Crystals of space group P2_1 that contain bismuth: lattice parameter a and lattice parameter b

VASP 6.6.1 calculations at the PBEsol level gave the lattice parameter a and lattice parameter b of the 6 crystals of space group P2_1 that contain bismuth listed here. Unlike the other columns, the mean atomic mass follows directly from the formula.

```
crystal	mean atomic mass (u)	a (Å)	b (Å)
Pt2Bi3Sb	189.81	6.66	6.6591
Pt2Bi3P	174.68	6.49	6.4660
GaRu2Bi	120.21	5.07	5.1191
Pt2BiN3	106.86	4.84	5.8429
Pt2Bi3As	182.00	6.55	6.5437
Pd2Bi2TeSe	139.56	6.54	6.5432
```

- The lattice parameter a is largest for Pt2Bi3Sb (6.66 Å) and smallest for Pt2BiN3 (4.84 Å).
- The lattice parameter a tends to be larger where the mean atomic mass is higher.
- Compare Pt2Bi3P and Pd2Bi2TeSe: the mean atomic mass is 174.68 u against 139.56 u, the lattice parameter a 6.49 Å against 6.54 Å, so Pt2Bi3P combines a higher mean atomic mass with a lattice parameter a that is smaller.
- Moving one element down its group gives Pt2Bi3P 6.49 Å, Pt2Bi3As 6.55 Å, Pt2Bi3Sb 6.66 Å. The lattice parameter a rises throughout.